Calculated volume per atom and bulk modulus for crystals that contain indium

Calculated data: volume per atom and bulk modulus of 9 crystals that contain indium. Method: r2SCAN. Program: the unnamed code. The column for mean atomic mass is not computed. It is taken from the chemical formula.

```
crystal,structure,volume per atom (Å³),mean atomic mass (u),bulk modulus (GPa)
ScAl2In3N6,P31m,13.53,44,161.86
ZrInN2,P4/mmm,12.63,59,202.18
GaIn5N6,P31m,14.80,61,148.07
In4AsP3,P-43m,26.41,78,65.62
GaInSe2,P4/mmm,23.02,86,60.90
In2CdSe4,I-4,29.39,94,29.97
AlIn3Sb3P,R3m,31.08,96,51.64
GaInSb2,P3m1,32.03,107,46.96
In5Sb3,I4/mmm,27.07,117,46.29
```

ZrInN2 has the highest bulk modulus in the table, 202.18 GPa. In2CdSe4 has the lowest bulk modulus, 29.97 GPa. The mean atomic mass mostly runs against the bulk modulus. A higher bulk modulus tends to mean a lower mean atomic mass.

Compare GaInSb2 with In2CdSe4. GaInSb2 has the higher bulk modulus (46.96 GPa against 29.97 GPa), but its mean atomic mass is higher (107 u against 94 u). Crystals that contain nitrogen number 3. On average their bulk modulus is 170.70 GPa. For the remaining crystals it is 50.23 GPa.